Below are minimum direct gap and mean nearest-neighbour distance for 6 sheets that contain hafnium, as obtained from calculations with PBEsol in VASP.

```
crystal,minimum direct gap (eV),mean nearest-neighbour distance (Å)
Hf4P2Se3SCl2,0.24,2.547
Hf4P2Se3Cl2O,0.34,2.403
Hf4TeSe4S3,0.34,2.593
HfTeS,0.64,2.635
HfTiSe2S2,0.67,2.488
HfSn2S6,1.50,2.560
```

The largest minimum direct gap in the table belongs to HfSn2S6 (1.50 eV), the smallest to Hf4P2Se3SCl2 (0.24 eV). Within this set, mean nearest-neighbour distance does not follow minimum direct gap in any clear way.